The table lists the band gaps of 14 crystals of four elements, which we calculate with PBE+U in SIESTA. We use crystal structures that were previously relaxed with LDA. Only the mean atomic mass derives from the formula itself, not from the calculations.

```
crystal       structure  band gap (eV)  mean atomic mass (u)
Ba2ZrTiO6          Amm2          2.929                 50.97
Ti2SnPb3O9         Cmmm          2.707                 65.34
V2ZnCdO7             C2          2.568                 35.61
BaCaTi2O6         I-42m          2.534                 36.91
HfTi2Pb3O9         Cmmm          2.502                 69.32
ZrTi2Pb3O9         Cmmm          2.464                 63.50
NaLaTi2O6        P4/mmm          2.383                 35.36
HfTiMn2O6            R3          1.949                 43.22
ZrTiMn2O6            R3          1.866                 34.50
Li2TiMoO6           R-3          1.808                 25.37
RbFeMo2O8         P-3m1          1.681                 38.43
La2Zr3Ag2O10     I4/mmm          1.660                 54.54
La2Hf3Ag2O10     I4/mmm          1.629                 69.94
TiMn2SnO6            R3          1.463                 37.24
```

Ba2ZrTiO6 has the largest band gap in the table (2.929 eV), and TiMn2SnO6 has the smallest band gap (1.463 eV). No consistent trend links the mean atomic mass to the band gap among the crystals listed.